## Calculated density and volume per atom for crystals that contain lanthanum

The following table holds calculated values of the density and volume per atom for 9 crystals that contain lanthanum. The calculations were done with PBE+D3 in GPAW 26.7.0. Unlike the other columns, the mean atomic mass follows from the formula and not from the calculations.

```
crystal   structure  mean atomic mass (u)  density (g/cm³)  volume per atom (Å³)
LaTl3    Cu3Au type                   188             11.1                 28.06
LaMg3         Fm-3m                    53              3.4                 25.65
LaSn3    Cu3Au type                   124              7.6                 27.03
LaPb3    Cu3Au type                   190             10.7                 29.56
LaP       rock salt                    85              5.2                 27.08
LaIn3    Cu3Au type                   121              7.5                 26.60
LaCl3         Fm-3m                    61              4.6                 22.36
LaH3          Fm-3m                    35              5.6                 10.48
LaBi3    Cu3Au type                   191             10.4                 30.52
```

The density is highest for LaTl3 (11.1 g/cm³) and lowest for LaMg3 (3.4 g/cm³). A tendency can be seen for the mean atomic mass to be higher where the density is higher. An exception is seen with LaTl3 and LaBi3: LaTl3 has the higher density (11.1 g/cm³ against 10.4 g/cm³), yet its mean atomic mass (188 u) is lower than that of LaBi3 (191 u). The heavier atoms of LaBi3 would by themselves give a higher density. This is outweighed, however, by a volume per atom of 30.52 Å³, against 28.06 Å³ for LaTl3, and since density is mean atomic mass divided by volume per atom, LaBi3 ends up the less dense of the two. The tendency is also broken by LaH3 and LaCl3. Although a higher density is found for LaH3 (5.6 g/cm³, compared with 4.6 g/cm³ for LaCl3), its mean atomic mass, 35 u, is lower than the 61 u of LaCl3. The lower density of LaCl3 compared with LaH3 is explained by the volume per atom, which is 22.36 Å³ for LaCl3 and 10.48 Å³ for LaH3. Since density is mean atomic mass over volume per atom, this more than makes up for the heavier atoms of LaCl3.